## Crystals that contain barium and their formation energy and band gap

We calculated formation energy and band gap for 16 crystals that contain barium with PBEsol, using VASP 6.6.1, and put the results in the table below.

\begin{tabular}{lrrr}
\hline
crystal & structure & formation energy (eV/atom) & band gap (eV) \\
\hline
BaSrHg10 & P6/mmm & -0.29 & 0.00 \\
Ba2NbAsO6 & P4/mmm & -2.56 & 0.00 \\
Ba2Hf2P3I3 & P-6m2 & -0.99 & 0.00 \\
BaB3C5 & Amm2 & 0.02 & 0.00 \\
BaScSiH & P-6m2 & -0.47 & 0.00 \\
Ba3Ru2PbO9 & P-3m1 & -1.87 & 0.00 \\
CsBaInP2 & P-4m2 & -0.32 & 0.00 \\
Ba3Ca3Hg4 & Amm2 & -0.45 & 0.00 \\
BaMg2Tl & Heusler & -0.15 & 0.00 \\
Ba3Zr2S7 & I4/mmm & -1.92 & 0.37 \\
BaS2 & Immm & -1.46 & 0.82 \\
Ba3HfSn2O9 & P4/mmm & -2.74 & 1.58 \\
Ba3Se2S & Immm & -2.09 & 1.87 \\
Ba3CaS4 & Pm-3m & -2.09 & 2.05 \\
Ba2SO & Cc & -2.28 & 2.64 \\
BaSrZr2O6 & Imm2 & -3.39 & 3.49 \\
\hline
\end{tabular}

Of all the crystals listed, BaB3C5 comes out with the highest formation energy, 0.02 eV/atom, while BaSrZr2O6 has the lowest, -3.39 eV/atom. Crystals with a larger band gap mostly have a lower formation energy. BaS2 and Ba2NbAsO6 don't follow the trend. The band gap of BaS2 is 0.82 eV, that of Ba2NbAsO6 0.00 eV, yet BaS2 has the higher formation energy: -1.46 eV/atom against -2.56 eV/atom. If you split off the 5 crystals that contain oxygen, their average formation energy is -2.57 eV/atom, compared with -0.93 eV/atom for the others. Measured band gaps are usually larger than those calculated with PBEsol.